Calculated density, lattice parameter a and minimum optical phonon frequency for crystals of space group P-4m2 that contain selenium

We look at 12 crystals of space group P-4m2 that contain selenium. Their density, lattice parameter a and minimum optical phonon frequency were calculated with PET-OMAD-S. The code was UPET 0.3.1.

| crystal | density (g/cm³) | a (Å) | min. optical phonon at Γ (cm⁻¹) |
|---|---|---|---|
| Zn4Se3S | 5.112 | 3.94 | 60.03 |
| Zn4Te3Se | 5.658 | 4.22 | 46.71 |
| Hg2SeS | 7.865 | 4.24 | 17.50 |
| LiIn3As2Se2 | 5.058 | 4.25 | 40.39 |
| Cd4Se3S | 5.474 | 4.26 | 36.64 |
| In3AgAs2Se2 | 5.674 | 4.28 | 37.41 |
| Hg4Se3S | 7.966 | 4.29 | 12.88 |
| In3CuSb2Se2 | 5.797 | 4.43 | 31.29 |
| Cd2TeSe | 5.758 | 4.45 | 34.76 |
| HfTiSe4 | 6.847 | 4.47 | -76.70 |
| ZrHfSe4 | 6.984 | 4.57 | -49.07 |
| CsKMgSe2 | 3.523 | 4.83 | 56.96 |

The minimum optical phonon frequency ranges from -76.70 cm⁻¹ for HfTiSe4 to 60.03 cm⁻¹ for Zn4Se3S. There is a tendency here. A higher density mostly means a lower minimum optical phonon frequency. The tendency does not hold for Hg2SeS and HfTiSe4. The density is 7.865 g/cm³ for Hg2SeS and 6.847 g/cm³ for HfTiSe4. The minimum optical phonon frequency is 17.50 cm⁻¹ for Hg2SeS and -76.70 cm⁻¹ for HfTiSe4, so higher for Hg2SeS. The minimum optical phonon frequency falls down the group in Zn4Se3S 60.03 cm⁻¹, Cd4Se3S 36.64 cm⁻¹, Hg4Se3S 12.88 cm⁻¹. There is no step where it rises.

In this table, imaginary phonon frequencies are written as negative numbers. If any are present, the structure is not stable in this form.